Table of ionisation energy and electron affinity for sheets that contain hafnium

Calculations with LDA in GPAW gave ionisation energy and electron affinity for 11 sheets that contain hafnium, as tabulated below. Structural relaxation was done separately, with PBEsol, before these runs.

| crystal | ionisation energy (eV) | electron affinity (eV) |
|---|---|---|
| HfPtSe4 | 5.285 | 5.147 |
| ZrHf4Se10 | 5.601 | 5.326 |
| ZrHfSe4 | 5.684 | 5.377 |
| Hf4SnSe10 | 5.737 | 5.611 |
| HfSeS | 5.892 | 5.349 |
| HfSn2Se6 | 6.022 | 5.817 |
| Hf2SeS3 | 6.106 | 5.423 |
| HfSn3Se8 | 6.162 | 6.144 |
| ZrHfS4 | 6.499 | 5.515 |
| Zr2HfS6 | 6.514 | 5.525 |
| ZrHfSn2S8 | 6.686 | 6.521 |

Of all entries, ZrHfSn2S8 shows the highest ionisation energy and HfPtSe4 the lowest: 6.686 eV against 5.285 eV. Crystals with a larger electron affinity mostly have a higher ionisation energy as well.

An exception: Hf4SnSe10 has an electron affinity of 5.611 eV against 5.423 eV for Hf2SeS3, so the larger value, but an ionisation energy of 5.737 eV against 6.106 eV, which is lower. Of the crystals, 8 contain selenium. Their ionisation energy averages 5.811 eV, against 6.566 eV for the remainder.